The substitution energy, change in volume per atom and distance to the site's neighbours of 11 point defects in crystals that contain germanium were calculated with MACE-MPA-0+D3(BJ), using MACE 0.3.16, and are given in the table.

```
crystal     crystal structure                      defect  substitution energy (eV)  change in volume (%)  mean distance to neighbours (Å)
Mg3ZnGe2O8               R-3m  Si-doped, cell of 28 atoms                     −2.95                  −1.8                            1.682
ZnGeN2                    R3m  Al-doped, cell of 28 atoms                     −2.68                  −0.6                            1.894
GeO2                 P4_2/mnm  Al-doped, cell of 24 atoms                     −2.45                  −1.1                            1.900
Ge3N4                   I-43d   O-doped, cell of 28 atoms                     −1.83                   1.0                            1.959
MgGeP2                 Pna2_1  Al-doped, cell of 32 atoms                     −0.78                   0.9                            2.349
CdGeP2                  I-42d   B-doped, cell of 32 atoms                      0.49                  −3.5                            2.021
HfGeO4                 I4_1/a  In-doped, cell of 24 atoms                      2.31                   4.2                            2.048
Mg2GeO4                spinel  Bi-doped, cell of 56 atoms                      2.43                   3.0                            2.168
Si3Ge3N8                   Cc   C-doped, cell of 28 atoms                      2.81                   0.9                            1.805
SiGeO4                 C222_1  Bi-doped, cell of 24 atoms                      3.29                   7.3                            2.132
GeSnO4                   P2/c  Cl-doped, cell of 24 atoms                      3.41                   5.9                            2.354
```

On the whole, substitution energy follows change in volume per atom: the larger the change in volume per atom, the higher the substitution energy, with exceptions. Al-doped ZnGeN2 and B-doped CdGeP2 go against this: Al-doped ZnGeN2 has the larger change in volume per atom (−0.6 % against −3.5 %) but the lower substitution energy (−2.68 eV against 0.49 eV). For the 6 crystals that contain oxygen, mean change in volume per atom is 2.9 %. For all others it is −0.3 %. The change in volume per atom of Bi-doped SiGeO4, 7.3 %, is the largest in the table. That of B-doped CdGeP2, −3.5 %, is the smallest.

All defects are neutral, with energies referred to atoms exchanged with the pure elements.